## Crystals of space group Pm-3m that contain sulfur: lattice parameter a, Poisson's ratio and formation energy

The following values of lattice parameter a, Poisson's ratio and formation energy were calculated for 8 crystals of space group Pm-3m that contain sulfur with r2SCAN, using VASP.

```
crystal	a (Å)	Poisson's ratio	formation energy (eV/atom)
CdSn3S4	5.71	0.2868	-0.45
Sn3PbS4	5.85	0.2705	-0.45
SrPb3S4	5.99	0.2664	-1.14
ScMn3S4	5.20	0.2638	-1.33
Pt4Se3S	5.20	0.3799	-0.05
Sc3MnS4	5.21	0.2635	-1.85
Pb4TeS3	6.13	0.2664	-0.57
Pb4Te3S	6.41	0.2551	-0.50
```

The highest formation energy in the table belongs to Pt4Se3S, at −0.05 eV/atom. The lowest formation energy belongs to Sc3MnS4, at −1.85 eV/atom. The formation energy and the Poisson's ratio generally rise together across the table. The tendency does not hold for Pb4Te3S and SrPb3S4. Although Pb4Te3S has the higher formation energy, −0.50 eV/atom compared with −1.14 eV/atom, its Poisson's ratio of 0.2551 is lower than the 0.2664 of SrPb3S4.